## Selected crystals of space group R-3m that contain oxygen and their calculated density and formation energy

This table gives calculated values of the density and formation energy for 13 crystals of space group R-3m that contain oxygen. The calculations used LAK and were carried out in VASP.

```
crystal    density (g/cm³)  formation energy (eV/atom)
WMoO6                5.610                       -2.21
Cs2Al2SO3            4.042                       -2.51
HfSnO4               9.098                       -2.77
LiAlO2               3.396                       -3.01
Cs2Ga2SO3            4.466                       -1.82
ZrHfO4               8.345                       -3.81
CoAgO2               7.570                       -1.05
LiInO2               5.713                       -2.03
HfTiO4               7.900                       -3.47
NaCoO2               4.956                       -1.73
BaCdC2O6             4.395                       -2.04
Sc2AsO               4.711                       -2.03
BaMgC2O6             3.829                       -2.41
```

The density ranges from 3.396 g/cm³ for LiAlO2 to 9.098 g/cm³ for HfSnO4. No evident connection between the density and the formation energy can be discerned in these data. A comparison of averages gives a mean density of 8.448 g/cm³ for the 3 crystals that contain hafnium, against 4.869 g/cm³ for all other entries.